# Density, volume per atom and band gap of crystals of space group P-3m1 that contain selenium: Calculated Values

Calculated with rev-vdW-DF2 in CP2K, the density, volume per atom and band gap of 18 crystals of space group P-3m1 that contain selenium are collected in the table below. The mean atomic mass is not a calculated result but follows from the formula.

| crystal | density (g/cm³) | mean atomic mass (u) | volume per atom (Å³) | band gap (eV) |
|---|---|---|---|---|
| PtGe2Se2S4 | 5.63 | 70 | 20.5 | 0.000 |
| WSeS | 8.36 | 98 | 19.5 | 0.804 |
| PtSn2Se6 | 6.72 | 101 | 24.9 | 0.000 |
| PtSn2Se2S4 | 5.88 | 80 | 22.5 | 0.224 |
| WSn3Se8 | 6.34 | 98 | 25.6 | 0.000 |
| ZrSn3Se8 | 5.59 | 90 | 26.7 | 0.283 |
| Ba2Bi2Se5 | 6.12 | 121 | 32.8 | 0.452 |
| ScAgSe2 | 5.93 | 78 | 21.8 | 0.609 |
| CdPb2SeS2 | 7.16 | 112 | 25.9 | 0.630 |
| Ti2PtSe2S4 | 5.29 | 64 | 20.1 | 0.000 |
| Pb2Bi2Se5 | 7.53 | 136 | 30.1 | 0.330 |
| Ca2Bi2Se5 | 5.81 | 99 | 28.3 | 0.750 |
| Sc2Ge2Se5 | 4.89 | 70 | 23.8 | 0.834 |
| ZrHf2Se6 | 6.70 | 102 | 25.4 | 0.305 |
| Hf2TeSe3 | 7.42 | 120 | 26.9 | 0.000 |
| ZrSeS | 4.67 | 67 | 24.0 | 0.484 |
| Al2Ge2Se5 | 4.90 | 66 | 22.4 | 0.000 |
| HfSnSe4 | 6.45 | 102 | 26.3 | 0.351 |

Ba2Bi2Se5 has the largest volume per atom, 32.8 Å³, while WSeS has the smallest, 19.5 Å³. Crystals with a higher mean atomic mass mostly have a larger volume per atom as well.

The tendency fails for WSeS and ZrSeS. Although WSeS has the higher mean atomic mass, 98 u against 67 u, its volume per atom of 19.5 Å³ is smaller than the 24.0 Å³ of ZrSeS. WSeS and Ca2Bi2Se5 match closely in mean atomic mass (98 u, 99 u) yet not in volume per atom (19.5 Å³, 28.3 Å³).